Below are 10 crystals that contain oxygen. The columns give their density and minimum direct gap. These values come from PBEsol calculations in VASP. Mean atomic mass is taken from the formula. It is not part of the computed results.

| crystal | structure | density (g/cm³) | mean atomic mass (u) | minimum direct gap (eV) |
|---|---|---|---|---|
| TiO2 | P1 | 1.8 | 26.62 | 3.7 |
| NaLiO | P4/nmm | 2.5 | 15.31 | 3.4 |
| Ca2TaBiO6 | C2/m | 6.8 | 56.61 | 2.4 |
| HfSiSn2O8 | Cmmm | 7.1 | 47.67 | 2.2 |
| Ce2HfO6 | Immm | 8.4 | 61.64 | 2.0 |
| CaMoPb2O6 | Fm-3m | 7.7 | 64.64 | 1.8 |
| CuPb2BrO2 | R-3m | 7.4 | 98.31 | 1.7 |
| KCu3O2 | R-3m | 4.4 | 43.62 | 1.5 |
| BaNbNO2 | P4mm | 6.5 | 55.25 | 1.1 |
| CaCo2O4 | Pnma | 5.7 | 31.71 | 0.4 |

Ce2HfO6 has the highest density in the table, at 8.4 g/cm³. TiO2 has the lowest, at 1.8 g/cm³. The mean atomic mass mostly grows with the density. A few crystals may break this pattern. An exception: Ce2HfO6 has a density of 8.4 g/cm³, above the 7.4 g/cm³ of CuPb2BrO2. Its mean atomic mass, 61.64 u, is lower than the 98.31 u of CuPb2BrO2. The volume per atom of CuPb2BrO2 is 21.9 Å³. For Ce2HfO6 it is 12.2 Å³. Density equals mean atomic mass divided by volume per atom. The larger volume outweighs the heavier atoms of CuPb2BrO2. This is why CuPb2BrO2 is less dense than Ce2HfO6.